# Crystals of space group Pmmm: calculated formation energy, mean nearest-neighbour distance and maximum zone-centre phonon frequency without LO shift

For 12 crystals of space group Pmmm, the formation energy, mean nearest-neighbour distance and maximum zone-centre phonon frequency without LO shift listed here were calculated with PET-OMat-S, using UPET.

```
crystal     formation energy (eV/atom)  mean nearest-neighbour distance (Å)  max. phonon at Γ, no LO shift (cm⁻¹)
MnFe2Co                         0.0544                               2.4921                                   244
InNi3                           0.0139                               2.5101                                   239
MnCoNi5Pt                      -0.0712                               2.5176                                   263
CaAlCuAs2                      -0.1300                               2.6380                                   228
MnCuPd2                        -0.2243                               2.6582                                   214
TiTaAlCo                       -0.2316                               2.6987                                   391
NbCoSi2                        -0.2823                               2.5787                                   390
HfTiTa2Si4                     -0.3494                               2.6090                                   382
Cd2Sn2TeS3                     -0.3744                               2.8513                                   216
Ti2AlGa                        -0.4449                               2.8074                                   305
ZrHf2NbSi4                     -0.4474                               2.6785                                   359
ZrHf3Si4                       -0.4793                               2.7109                                   338
```

At the top of the range in formation energy stands MnFe2Co with 0.0544 eV/atom, while ZrHf3Si4, with -0.4793 eV/atom, sits at the bottom. Crystals with a higher formation energy mostly have a smaller mean nearest-neighbour distance.

One exception is CaAlCuAs2: its formation energy is higher than that of NbCoSi2 (-0.1300 eV/atom against -0.2823 eV/atom), yet its mean nearest-neighbour distance, 2.6380 Å, is larger than that of NbCoSi2, 2.5787 Å. A further exception is found for MnCuPd2 and HfTiTa2Si4. MnCuPd2 has the higher formation energy (-0.2243 eV/atom against -0.3494 eV/atom), yet its mean nearest-neighbour distance of 2.6582 Å is larger than the 2.6090 Å of HfTiTa2Si4. Averaged over the 3 crystals that contain hafnium, the formation energy comes to -0.4254 eV/atom, while the others average -0.1878 eV/atom.